### Calculated maximum atomic spin moment, density of states near the Fermi level and distance to the site's neighbours of point defects in crystals that contain palladium

Calculations with PBE, carried out in VASP, provide the maximum atomic spin moment, density of states near the Fermi level and distance to the site's neighbours of the 8 point defects in crystals that contain palladium listed below.

```
crystal,crystal structure,defect,max. spin moment of an atom (μB),DOS within 0.4 eV of the Fermi level (states/eV per atom),mean distance to neighbours (Å)
FePd3,Cu3Au type,25% Mn,3.90,0.91,2.77
Co2Pd,I4/mmm,11.1% Ni,1.76,1.06,2.62
Pd2Ir,CdI2 type,"Co-doped, cell of 27 atoms",1.95,1.51,2.73
NiPd,P-3m1,16.7% Cu,0.78,1.42,2.63
FePd,R-3m,"Au-doped, cell of 32 atoms",2.92,0.97,2.72
Fe2Ni2PdPt3,Cmmm,16.7% Au,3.17,0.98,2.72
Ni3Pd,Cu3Au type,16.7% Au,0.78,1.49,2.64
Fe4PdPt3,Cmmm,16.7% Ni,2.90,0.76,2.65
```

Of the crystals in the table, FePd3 with 25% Mn has the largest distance to the site's neighbours, at 2.77 Å, and Co2Pd with 11.1% Ni has the smallest, at 2.62 Å. The data indicate that maximum atomic spin moment and distance to the site's neighbours tend to increase together. A larger maximum atomic spin moment is mostly accompanied by a larger distance to the site's neighbours. The tendency is not followed by Co2Pd with 11.1% Ni and Ni3Pd with 16.7% Au. Here Co2Pd with 11.1% Ni has the larger maximum atomic spin moment, 1.76 μB compared with 0.78 μB, while its distance to the site's neighbours of 2.62 Å is smaller than the value of 2.64 Å for Ni3Pd with 16.7% Au. For the 4 crystals in the table that contain iron, the mean distance to the site's neighbours amounts to 2.71 Å. The remaining crystals average 2.66 Å.